The values in this table are calculated band gap and volume per atom for 7 crystals of space group C2/m, obtained with PBE+D3(BJ) as implemented in GPAW. Unlike the other columns, the mean atomic mass follows directly from each formula.

```
crystal,mean atomic mass (u),band gap (eV),volume per atom (Å³)
HfTiTe4,122.79,0.000,26.76
HfTeS,112.72,0.000,25.69
ZrHf3Se8,104.87,0.180,24.26
HfPtS4,83.64,0.403,20.14
TiSn4S10,56.22,0.375,21.69
YCl3,48.81,4.492,29.52
PSeS,47.34,0.357,20.67
```

Crystals with a higher mean atomic mass mostly have a smaller band gap. Compare HfPtS4 and PSeS: the mean atomic mass is 83.64 u for HfPtS4 and 47.34 u for PSeS, while the band gap is 0.403 eV and 0.357 eV. So the crystal with the higher mean atomic mass here has the larger band gap. The mean band gap is 0.146 eV for the 4 crystals that contain hafnium and 1.741 eV for the others.